Crystals of space group Cmm2: Debye temperature and bulk modulus

The following table contains the Debye temperature and bulk modulus of 8 crystals of space group Cmm2. None of the values are measured. They were obtained from calculations with PBE in VASP.

```
crystal      elastic Debye temperature (K)  bulk modulus (GPa)
Sc2Al3In3N8                          496.0                 149
Al2In2AsP3                           351.6                  67
Ga2In2AsP3                           324.5                  63
TiTaW2                               284.5                 212
Mg3CdTe2Se2                          200.0                  39
CdHg3Te2Se2                          141.4                  38
Na3LiBr2Cl2                          141.2                  17
BaZrAg2Te4                           126.1                  18
```

A higher Debye temperature usually goes together with a higher bulk modulus in this table. Not every pair follows this rule. With 351.6 K against 284.5 K, Al2In2AsP3 has a higher Debye temperature than TiTaW2, but its bulk modulus is lower: 67 GPa compared with 212 GPa. The 3 crystals that contain indium have a mean Debye temperature of 390.7 K, compared with 178.6 K for the others. Among the crystals in the table, Sc2Al3In3N8 has the highest Debye temperature, at 496.0 K, and BaZrAg2Te4 the lowest, at 126.1 K.